# Densities of states near the Fermi level of crystals of space group Pmn2_1

The table lists the densities of states near the Fermi level of 9 crystals of space group Pmn2_1, calculated with PW91 in SIESTA 5.4.2. Structure relaxation had been done beforehand with PBEsol. Mean atomic masses are taken from the formulas, not from the calculations.

| crystal | mean atomic mass (u) | DOS within 0.2 eV of the Fermi level (states/eV per atom) |
|---|---|---|
| PtIrSiGe | 122.00 | 0.14 |
| InNi2Bi | 110.30 | 0.59 |
| CoPtSiGe | 88.68 | 0.23 |
| NiPtSiGe | 88.62 | 0.29 |
| ZrHfSi2 | 81.47 | 0.23 |
| CoAgGe2 | 78.02 | 0.41 |
| CoPtSi2 | 77.55 | 0.21 |
| Ni2SiGe | 54.53 | 0.29 |
| Si3C | 24.07 | 0.12 |

Compared crystal by crystal, mean atomic mass and density of states near the Fermi level follow no recognizable pattern.

Not every crystal here is known to exist outside calculations, and this kind of calculation does not show which ones can be made.